Calculated minimum optical phonon frequency, maximum zone-centre phonon frequency without LO shift, volume per atom and shear modulus for crystals of space group Pm that contain tin

For 9 crystals of space group Pm that contain tin we calculated the minimum optical phonon frequency, maximum zone-centre phonon frequency without LO shift, volume per atom and shear modulus with PET-OMat-S in UPET 0.3.1, and the table collects the results.

```
crystal      min. optical phonon at Γ (cm⁻¹)  max. phonon at Γ, no LO shift (cm⁻¹)  volume per atom (Å³)  shear modulus (GPa)
HfSn2N4                                   58                                   795                 16.63                39.13
Ni2Pd2Si3Sn                               92                                   363                 14.90                46.21
Cu5Au3Sn8                                 38                                   231                 21.07                25.72
NiCu5Sn2                                  95                                   223                 14.11                45.79
Ni3Pd3Sn2                                 78                                   220                 14.78                39.38
In3Ni3Sn2                                 53                                   214                 19.46                19.22
Cd3Pt3SnSb                                42                                   183                 21.23                18.84
Au3Pd3Sn2                                 26                                   179                 18.05                16.37
AgAuPdSn                                  39                                   156                 18.38                19.30
```

The maximum zone-centre phonon frequency without LO shift spans from 156 cm⁻¹ for AgAuPdSn up to 795 cm⁻¹ for HfSn2N4. As a rough pattern, crystals with a higher maximum zone-centre phonon frequency without LO shift also tend to have a higher shear modulus, though not every pair follows it. HfSn2N4 and NiCu5Sn2 go against the trend. HfSn2N4 has the higher maximum zone-centre phonon frequency without LO shift of the two (795 cm⁻¹ versus 223 cm⁻¹), but its shear modulus of 39.13 GPa is lower than the 45.79 GPa we get for NiCu5Sn2.